Calculations with r2SCAN+D3(BJ) in GPAW 26.7.0 give the elastic constant C33, formation energy and volume per atom for the 19 crystals that contain selenium in the table below.

| crystal | structure | C33 (GPa) | formation energy (eV/atom) | volume per atom (Å³) |
|---|---|---|---|---|
| HfSeS | P3m1 | 37 | -1.728 | 23.62 |
| HfSeS | P-3m1 | 37 | -1.728 | 23.62 |
| ZrSe2 | CdI2 type | 40 | -1.587 | 25.38 |
| HfSe2 | CdI2 type | 37 | -1.563 | 25.03 |
| TiSe2 | CdI2 type | 43 | -1.304 | 21.68 |
| Al4Se3S | P3m1 | 33 | -0.869 | 24.11 |
| ZnSe | wurtzite | 134 | -0.831 | 22.20 |
| In4Se3S | P3m1 | 34 | -0.689 | 28.49 |
| TaPtSe4 | P-3m1 | 37 | -0.655 | 22.15 |
| GaIn3Se4 | P3m1 | 31 | -0.655 | 28.17 |
| CdSe | P6_3/mmc | 76 | -0.638 | 26.94 |
| CdSe | NiAs type | 129 | -0.626 | 22.79 |
| Al2TeSe | P6_3mc | 31 | -0.591 | 28.05 |
| In2TeSe | P3m1 | 31 | -0.542 | 32.35 |
| Ga2TeSe | P3m1 | 30 | -0.528 | 27.40 |
| Ga2TeSe | P6_3mc | 33 | -0.528 | 27.38 |
| SnSeS | P3m1 | 30 | -0.512 | 24.50 |
| SnSe2 | CdI2 type | 28 | -0.445 | 26.27 |
| PtSe2 | CdI2 type | 25 | -0.439 | 20.77 |

In most of the table, the elastic constant C33 falls as the formation energy rises, so that a higher formation energy tends to come with a lower elastic constant C33. CdSe (NiAs type) and Al4Se3S go against this. Although CdSe (NiAs type) has the higher formation energy of the two (-0.626 eV/atom and -0.869 eV/atom), its elastic constant C33 of 129 GPa is higher than the 33 GPa of Al4Se3S. The formation energy hardly differs between CdSe (P6_3/mmc) (-0.638 eV/atom) and CdSe (NiAs type) (-0.626 eV/atom). Their elastic constants C33, however, are quite different, 76 GPa against 129 GPa.